What follows are the calculated mean nearest-neighbour distance, lattice parameter c and band gap of 9 crystals of space group Cm. The method was vdW-DF3-opt2, and the program was Quantum ESPRESSO 7.5.

| crystal | mean nearest-neighbour distance (Å) | c (Å) | band gap (eV) |
|---|---|---|---|
| Au2GeSe3 | 2.4953 | 6.850 | 0.00 |
| Cu2GeSe3 | 2.3862 | 6.805 | 0.00 |
| Li2GeSe3 | 2.3610 | 6.784 | 0.00 |
| AlGaW2S8 | 2.3345 | 6.078 | 0.00 |
| Zn3Al3Sb2AsSe3 | 2.4853 | 7.130 | 0.43 |
| Zn3Al3SbAs2Se3 | 2.4622 | 7.044 | 0.83 |
| Ba3SrCaO5 | 2.5258 | 8.387 | 2.30 |
| Ba2Sr2CaO5 | 2.4987 | 8.291 | 2.44 |
| BaSr3CaO5 | 2.4706 | 8.160 | 2.60 |

Of all the crystals here, Ba3SrCaO5 has the largest lattice parameter c, at 8.387 Å. AlGaW2S8 has the smallest, at 6.078 Å. There is a clear tendency here. The mean nearest-neighbour distance is usually larger when the lattice parameter c is larger. Compare BaSr3CaO5 with Au2GeSe3. The lattice parameter c is 8.160 Å for BaSr3CaO5 and 6.850 Å for Au2GeSe3. The mean nearest-neighbour distance is 2.4706 Å for BaSr3CaO5 and 2.4953 Å for Au2GeSe3. So BaSr3CaO5 has the larger lattice parameter c but the smaller mean nearest-neighbour distance. The 3 crystals that contain calcium have a mean lattice parameter c of 8.279 Å. The others average 6.782 Å.